Formation energy, bulk modulus and minimum optical phonon frequency computed for crystals of space group R-3m

The table below gives the formation energy, bulk modulus and minimum optical phonon frequency of 8 crystals of space group R-3m. All values come from PBEsol calculations carried out in the unnamed code.

```
crystal,formation energy (eV/atom),bulk modulus (GPa),min. optical phonon at Γ (cm⁻¹)
ScTaC2,-0.77,247.58,192.0
Cu5Pt3,-0.12,213.08,67.8
Co3Ir2Si10,-0.56,190.15,48.8
Ta2Al3Cu,-0.36,172.51,124.0
La2Ag17,-0.09,99.88,35.5
InCu3O2,-0.42,57.77,73.9
NaAsSe2,-0.52,44.88,86.0
Na4PdPt,0.20,22.43,38.6
```

ScTaC2 shows the highest minimum optical phonon frequency in the table (192.0 cm⁻¹), while La2Ag17 shows the lowest (35.5 cm⁻¹). As a rule, though not without exception, the crystals with the higher formation energy show the lower minimum optical phonon frequency. One exception concerns Ta2Al3Cu and Co3Ir2Si10: Ta2Al3Cu has the higher formation energy, −0.36 eV/atom compared with −0.56 eV/atom, but its minimum optical phonon frequency, 124.0 cm⁻¹, is higher than the 48.8 cm⁻¹ of Co3Ir2Si10.